**Computed density and volume per atom across crystals of two elements**

For 10 crystals of two elements, we calculated the density and volume per atom using PBE as implemented in the unnamed plane-wave code, and the results are collected here.

```
crystal          density (g/cm³)  volume per atom (Å³)
AlC (P-3m1)                 2.66                 12.17
Be4Se3 (P6mm)               3.55                 18.25
Zr7B (P-6m2)                6.21                 21.71
NaV (rock salt)             2.28                 26.91
Sn2Te (P-3m1)               5.50                 36.70
BaTe (P-6m2)                5.00                 43.99
SiN (Pmna)                  3.01                 11.60
RbBr (P4/nmm)               3.73                 36.80
MnCu5 (P-6m2)               8.56                 12.05
Sn3Sb2 (P-3m1)              6.32                 31.52
```

The volume per atom ranges from 11.60 Å³ for SiN to 43.99 Å³ for BaTe. Across these crystals, the volume per atom gives little guide to the density. Dividing the mean atomic mass by the volume per atom gives the density. For mass in u and volume in Å³, a factor of 1.6605 converts the result to g/cm³. For AlC and MnCu5, the volume per atom is almost the same (12.17 Å³ and 12.05 Å³), while the density differs markedly (2.66 g/cm³ and 8.56 g/cm³).